For each of 10 crystals with the spinel structure, the table gives maximum atomic spin moment and lattice parameter a. Values are results of PBE calculations carried out with VASP 6.6.1.

```
crystal,max. spin moment of an atom (μB),a (Å)
Co2CuO4,0.27,8.12
Al2CuO4,0.63,8.17
MgNi2O4,0.78,8.29
AlNi2O4,1.21,8.17
Ni2SiO4,1.58,8.12
Cr2CuO4,2.62,8.37
Cr2CuS4,2.71,9.85
Cr2CuSe4,2.84,10.41
Cr2FeO4,3.39,8.40
LiMn2Te4,3.54,11.45
```

A larger maximum atomic spin moment mostly goes with a larger lattice parameter a in this set. A counterexample is Ni2SiO4 against Al2CuO4: its maximum atomic spin moment is larger (1.58 μB against 0.63 μB), but its lattice parameter a of 8.12 Å is smaller than the 8.17 Å of Al2CuO4.